**Computed density of states near the Fermi level and maximum shift of a host atom of selected oxygen interstitials**

For 7 oxygen interstitials, the table reports the density of states near the Fermi level and maximum shift of a host atom, computed at the PBEsol level in Quantum ESPRESSO.

```
crystal,crystal structure,defect,DOS within 0.4 eV of the Fermi level (states/eV per atom),max. shift of a host atom (Å)
CuO,P4_2/mmc,"O interstitial, cell of 33 atoms",0.511,0.689
TiN,Immm,"O interstitial, +1% biaxial strain in the (110) plane, cell of 33 atoms",0.416,0.296
InBAs2,P3m1,"O interstitial, cell of 37 atoms",0.177,0.219
Au,fcc,"O interstitial, cell of 28 atoms",0.265,0.197
Cu,fcc,"O interstitial, cell of 28 atoms",0.275,0.159
ZrC,rock salt,"O interstitial, cell of 33 atoms",0.162,0.144
Ti,P6/mmm,"O interstitial, cell of 37 atoms",1.058,0.121
```

Of the crystals listed, the O interstitial in CuO has the largest maximum shift of a host atom (0.689 Å) and the O interstitial in Ti the smallest (0.121 Å). The values of the maximum shift of a host atom and of the density of states near the Fermi level appear unrelated across these crystals.